## Summary of elastic constant C33 and bulk modulus for crystals that contain palladium

The elastic constant C33 and bulk modulus of 9 crystals that contain palladium were calculated with MACE at the MACE-MPA-0 level and are collected in the table.

```
crystal    structure  C33 (GPa)  bulk modulus (GPa)
Fe2CoPd         P3m1     265.86                 161
SrPdO2        P4/mmm     100.52                  96
BaPd2SbP        P4mm      45.59                  49
NaGa6Pd       P4/mmm      89.87                  50
V3Zn8Pd       P4/mmm     161.85                 122
BaCoPdAs2      I-4m2      60.19                  54
CdPdO2        P4/mmm     175.97                 148
Ni2PdSi3        P4mm     329.18                 155
MnFePd9Pt       P3m1     278.70                 161
```

On the whole, the elastic constant C33 is higher where the bulk modulus is higher. Not every pair fits. Fe2CoPd has a bulk modulus of 161 GPa and Ni2PdSi3 one of 155 GPa, yet the elastic constant C33 of Fe2CoPd (265.86 GPa) is lower than that of Ni2PdSi3 (329.18 GPa). The highest elastic constant C33 belongs to Ni2PdSi3 (329.18 GPa), the lowest elastic constant C33 to BaPd2SbP (45.59 GPa).